Densities of states near the Fermi level for a set of crystals of space group P-6m2

Using GPAW with PBEsol, we calculated the densities of states near the Fermi level of 8 crystals of space group P-6m2. Here are the numbers. Unlike the other columns, the mean atomic mass is simply worked out from the formula.

| crystal | mean atomic mass (u) | DOS within 0.2 eV of the Fermi level (states/eV per atom) |
|---|---|---|
| ZnGeN2 | 41.51 | 0.224 |
| LaYAl6 | 48.71 | 0.333 |
| NiAgRu6 | 96.62 | 1.529 |
| BaLu2Zr | 144.62 | 1.192 |
| AlNi4As3 | 60.81 | 0.548 |
| Zr2GeO3 | 50.51 | 0.516 |
| RuMoGe | 89.88 | 0.374 |
| BaPtSn | 150.37 | 0.813 |

- As a rule of thumb for this table, the higher the density of states near the Fermi level, the higher the mean atomic mass, although the trend is not strict.
- For NiAgRu6 against BaPtSn it works the other way: the higher density of states near the Fermi level belongs to NiAgRu6 (1.529 states/eV per atom against 0.813 states/eV per atom), but the mean atomic mass of NiAgRu6 is lower (96.62 u against 150.37 u).
- The density of states near the Fermi level is highest for NiAgRu6 (1.529 states/eV per atom) and lowest for ZnGeN2 (0.224 states/eV per atom).